# Data set: lattice parameter c and density of crystals of space group R32

What follows is a table of lattice parameter c and density for 10 crystals of space group R32, computed with UPET at the PET-MAD-S 1.6+D3(BJ) level.

| crystal | c (Å) | density (g/cm³) |
|---|---|---|
| CdSnO3 | 14.36 | 7.25 |
| KLiTa2O6 | 13.73 | 7.02 |
| GaInO3 | 13.87 | 6.98 |
| LuYAl2O6 | 12.54 | 6.95 |
| AlInO3 | 13.55 | 6.03 |
| Sc2TiPbO6 | 14.09 | 5.81 |
| ScInO3 | 14.42 | 5.69 |
| GaInS3 | 17.02 | 4.69 |
| AlInS3 | 16.90 | 4.07 |
| CaZrS3 | 17.98 | 3.21 |

- The lattice parameter c ranges from 12.54 Å for LuYAl2O6 up to 17.98 Å for CaZrS3.
- Looking at the density and the lattice parameter c side by side, one tends to fall as the other rises: a higher density mostly comes with a smaller lattice parameter c.
- Set against AlInO3, CdSnO3 breaks the pattern: with 7.25 g/cm³ its density is higher than the 6.03 g/cm³ of AlInO3, but with 14.36 Å its lattice parameter c is larger than the 13.55 Å of AlInO3.
- In addition, the data set shows KLiTa2O6 with a higher density than LuYAl2O6 (7.02 g/cm³ and 6.95 g/cm³, respectively), and KLiTa2O6 still ends up with a larger lattice parameter c, 13.73 Å as opposed to 12.54 Å.